### Crystals of space group P4mm: elastic constant C13 and shear modulus

GPAW calculations with PBE give the elastic constant C13 and shear modulus listed here for 8 crystals of space group P4mm.

```
crystal	C13 (GPa)	shear modulus (GPa)
La2AsClF2	49.7	28
Rb2Na2PBr	10.4	7
WMoSi2Ge2	89.1	157
Cs2BrCl	5.5	7
PbTiO3	46.5	38
CsTlICl	3.9	4
K2Na2PBr	11.3	7
CsY2AsC	8.3	11
```

Crystals with a higher elastic constant C13 mostly have a higher shear modulus as well. An exception: K2Na2PBr has a higher elastic constant C13 than CsY2AsC (11.3 GPa against 8.3 GPa), while its shear modulus is lower (7 GPa against 11 GPa). The shear modulus is highest for WMoSi2Ge2, at 157 GPa, and lowest for CsTlICl, at 4 GPa.